## Crystals that contain sulfur: band gaps

Calculated values of band gaps follow for 8 crystals that contain sulfur. Method: revPBE. Program: PySCF 2.15.1. Before these calculations, the structures were relaxed with PBEsol. Unlike the other columns, mean atomic mass is not a calculated value. It is set by the formula.

\begin{tabular}{lrrr}
\hline
crystal & structure & mean atomic mass (u) & band gap (eV) \\
\hline
GeSb2S4 & I-4m2 & 63.5 & 0.0 \\
Cd3SnS4 & P4/mmm & 73.0 & 0.0 \\
ScS & rock salt & 38.5 & 0.0 \\
Pb2SeS & R-3m & 131.4 & 0.3 \\
PdPt3Se4S4 & P-1 & 94.6 & 0.6 \\
BaS & rock salt & 84.7 & 2.3 \\
CaS & rock salt & 36.1 & 2.7 \\
SrS & rock salt & 59.8 & 2.8 \\
\hline
\end{tabular}

Knowing the mean atomic mass of a crystal in this table does not help predict its band gap. The band gap neither rises nor falls all the way down the group: CaS 2.7 eV, SrS 2.8 eV, BaS 2.3 eV.